### Computed volume per atom and density of crystals that contain lanthanum

This page collects the volume per atom and density of 12 crystals that contain lanthanum, as calculated with r2SCAN in the unnamed plane-wave code. The mean atomic mass was worked out from the formula of each crystal, not from the calculations.

```
crystal    structure  mean atomic mass (u)  volume per atom (Å³)  density (g/cm³)
LaH3O3        P6_3/m                  27.1                  10.2              4.4
LaAl2N3       I4/mmm                  39.1                  12.8              5.1
La2H3          P-3m1                  56.2                  16.4              5.7
LaBeAsO       P4/nmm                  59.7                  17.5              5.7
LaRu2P2       I4/mmm                  80.6                  17.7              7.5
La2FeCo2C       Immm                  77.3                  17.9              7.2
La3GaN4           Pm                  67.8                  19.0              5.9
LaRhGe3         I4mm                  91.9                  19.8              7.7
LaC        rock salt                  75.5                  20.2              6.2
La2AsN        P4/mmm                  91.7                  24.7              6.2
LaLuAs2       P4/mmm                 115.9                  26.5              7.3
La3ScAs4       Pm-3m                  95.2                  27.8              5.7
```

The density ranges from 4.4 g/cm³ for LaH3O3 up to 7.7 g/cm³ for LaRhGe3. The density and the mean atomic mass go roughly together in this table, in that a higher density usually comes with a higher mean atomic mass.

Comparing La2FeCo2C and La3ScAs4 shows an exception. The density is higher for La2FeCo2C (7.2 g/cm³) than for La3ScAs4 (5.7 g/cm³). The mean atomic mass, however, is lower for La2FeCo2C (77.3 u) than for La3ScAs4 (95.2 u). La3ScAs4 has heavier atoms than La2FeCo2C but is less dense. The reason is the volume per atom, which is 27.8 Å³ for La3ScAs4 and 17.9 Å³ for La2FeCo2C. LaRhGe3 and LaLuAs2 go against the tendency as well. With 7.7 g/cm³, LaRhGe3 has the higher density (the figure for LaLuAs2 is 7.3 g/cm³), but at 91.9 u its mean atomic mass is lower than that of LaLuAs2, 115.9 u. The lower density of LaLuAs2 comes from the room its atoms take up. They occupy 26.5 Å³ each, compared with 19.8 Å³ in LaRhGe3, which more than offsets their greater mass.